**Results for single layers, effective electron mass and minimum direct gap**

The table lists effective electron mass and minimum direct gap for 12 single layers, all calculated with SCAN in VASP. Relaxation of the structures was done separately, with r2SCAN+D3(BJ), ahead of these runs.

| crystal | electron mass (mₑ) | minimum direct gap (eV) |
|---|---|---|
| HgPbTe2 | 0.04 | 0.4 |
| GeSn2Se6 | 0.33 | 0.6 |
| Bi2Sb2Te5S | 0.11 | 1.0 |
| BiSb3Te2Se4 | 0.11 | 1.1 |
| MoSeS | 0.47 | 1.7 |
| WMoSe2S2 | 0.40 | 1.7 |
| ZrHf2TiBr4N4 | 0.37 | 1.8 |
| W2MoS6 | 0.35 | 1.8 |
| HfPt2S6 | 1.03 | 1.9 |
| WS2 | 0.28 | 1.9 |
| CdMoTeO6 | 1.05 | 3.6 |
| ZnCdBr2Cl2 | 0.41 | 4.2 |

Set side by side, effective electron mass and minimum direct gap mostly move in the same direction, a larger effective electron mass going with a larger minimum direct gap. Compared with WS2, MoSeS has a larger effective electron mass, 0.47 mₑ against 0.28 mₑ, and nevertheless a smaller minimum direct gap, 1.7 eV against 1.9 eV.